For 8 crystals of space group Cm we calculated the formation energy, refractive index and static permittivity with PBEsol in the unnamed plane-wave code, and the results are gathered in the table below.

| crystal | formation energy (eV/atom) | long-wavelength refractive index | static relative permittivity |
|---|---|---|---|
| Sc2TiSnO7 | −2.9022 | 2.1 | 12 |
| NaYSeS | −1.8069 | 2.4 | 14 |
| Mg4TeS3 | −1.2361 | 2.2 | 7 |
| Li2MgSiSe3S | −1.0064 | 2.2 | 7 |
| Na2LiTaSe3S | −0.9731 | 1.7 | 4 |
| CaCu2SiSeS3 | −0.8454 | 2.7 | 12 |
| AlGa3AsP3 | −0.4199 | 3.2 | 13 |
| GaBP2 | −0.2955 | 3.3 | 12 |

The highest formation energy in the table belongs to GaBP2 (−0.2955 eV/atom), and the lowest to Sc2TiSnO7 (−2.9022 eV/atom). Crystals with a higher refractive index mostly have a higher formation energy as well, although the trend is not strict. The tendency does not hold for NaYSeS and Na2LiTaSe3S. Although the refractive index of NaYSeS is higher (2.4 against 1.7), its formation energy is lower than that of Na2LiTaSe3S (−1.8069 eV/atom against −0.9731 eV/atom).